Crystals that contain palladium: calculated density of states near the Fermi level, Fermi velocity and maximum atomic spin moment

The following table summarises calculated density of states near the Fermi level, Fermi velocity and maximum atomic spin moment for 11 crystals that contain palladium, obtained with LDA in FLEUR. Structural relaxation had been carried out with PBE before the properties were calculated.

```
crystal	DOS within 0.2 eV of the Fermi level (states/eV per atom)	mean Fermi velocity (×10⁵ m/s)	max. spin moment of an atom (μB)
Ni2PdPt (P4mm)	1.6	2.438	0.78
CoNiPd2 (P4/mmm)	1.6	2.209	1.92
CoPdPt (P3m1)	1.2	3.547	1.98
CoNi2Pd (P4/mmm)	1.2	2.922	1.78
FeCoPd2 (Pmm2)	0.9	2.903	2.87
CoPdGe (P3m1)	0.9	2.696	0.82
Co2Pd (P-3m1)	0.9	3.585	1.78
Ni3Pd (I4/mmm)	1.8	2.358	0.70
Ni2Pd (P-3m1)	1.8	2.392	0.73
Mn2CoPd (P4/mmm)	0.7	2.981	3.38
Ni3Pd (R-3m)	1.8	2.398	0.71
```

Among all entries, the largest maximum atomic spin moment is found for Mn2CoPd and the smallest maximum atomic spin moment for Ni3Pd (I4/mmm), with values of 3.38 μB and 0.70 μB respectively. The density of states near the Fermi level and the maximum atomic spin moment broadly move in opposite directions. Where the density of states near the Fermi level is higher, the maximum atomic spin moment is usually smaller. Comparing CoNiPd2 with CoPdGe shows a departure from the tendency: CoNiPd2 has the higher density of states near the Fermi level (1.6 states/eV per atom versus 0.9 states/eV per atom) but the larger maximum atomic spin moment (1.92 μB versus 0.82 μB). Averaged over the 7 crystals that contain cobalt, the maximum atomic spin moment is 2.08 μB, compared with 0.73 μB for the others.